Calculated values only: net spin moments per atom of 8 crystals that contain chromium, obtained with VASP at the PBE+U level. The mean atomic mass is not a calculated result. It follows directly from the formula.

| crystal | structure | mean atomic mass (u) | net moment per atom (μB) |
|---|---|---|---|
| CrAlO3 | R3c | 25 | 0.600 |
| Na2Cr2Al2O7 | Cc | 24 | 0.462 |
| KCaCrF6 | P321 | 27 | 0.333 |
| Mn5CrO8 | P1 | 32 | 0.071 |
| Ba4SrCr5O14 | P-3m1 | 47 | 0.000 |
| CsCrCuF6 | C2/c | 40 | 0.000 |
| Ba3CrRh2O9 | P6_3/mmc | 54 | 0.000 |
| Sr5Cr2BiO10 | I4/mmm | 51 | 0.000 |

A larger net spin moment per atom tends to come with a lower mean atomic mass in this set. Compare CrAlO3 with Na2Cr2Al2O7. The net spin moment per atom of CrAlO3 is 0.600 μB, that of Na2Cr2Al2O7 0.462 μB, and yet the mean atomic mass of CrAlO3 (25 u) is higher than that of Na2Cr2Al2O7 (24 u).